Calculation setup: PET-MAD-S 1.6+D3(BJ), code UPET 0.3.1. The table gives elastic constant C11 and maximum zone-centre phonon frequency without LO shift for 15 crystals that contain arsenic. Note on the mass column: it is determined by the formula and involves no calculation.

| crystal | structure | C11 (GPa) | max. phonon at Γ, no LO shift (cm⁻¹) | mean atomic mass (u) |
|---|---|---|---|---|
| AlBAsN | P-6m2 | 416.4 | 952 | 31.7 |
| Al5AsP4 | R3m | 150.8 | 486 | 33.4 |
| LiAsCl6 | R-3 | 40.8 | 324 | 36.8 |
| Al8As5P3 | R3m | 139.6 | 466 | 42.7 |
| InAsS4 | I-4 | 36.9 | 415 | 53.0 |
| InBAsN | P-6m2 | 332.2 | 731 | 53.6 |
| Al4SbAs3 | P-43m | 96.3 | 386 | 56.8 |
| SrSiAs2 | I-42d | 124.1 | 416 | 66.4 |
| AlGa4As5 | R3m | 129.4 | 381 | 68.0 |
| Al2Ga2InAs5 | R3m | 120.3 | 381 | 68.3 |
| GaInAsN | P3m1 | 143.6 | 646 | 68.4 |
| Al3GaBiAs3 | R3m | 110.7 | 379 | 73.1 |
| Y5AlAs6 | P-6m2 | 81.4 | 257 | 76.8 |
| In5As2P3 | R3m | 105.9 | 334 | 81.7 |
| Y4As2Se3 | P-6m2 | 114.7 | 246 | 82.5 |

The elastic constant C11 of AlBAsN is the highest in the set (416.4 GPa), and that of InAsS4 is the lowest (36.9 GPa). As a rule, elastic constant C11 and maximum zone-centre phonon frequency without LO shift go up together here: a higher elastic constant C11 mostly comes with a higher maximum zone-centre phonon frequency without LO shift. Y4As2Se3 and InAsS4 do not fit the tendency. The elastic constant C11 of Y4As2Se3 is higher (114.7 GPa against 36.9 GPa), while its maximum zone-centre phonon frequency without LO shift is lower (246 cm⁻¹ against 415 cm⁻¹). 3 of the crystals contain nitrogen. Their mean elastic constant C11 is 297.4 GPa, compared with 104.2 GPa for the rest.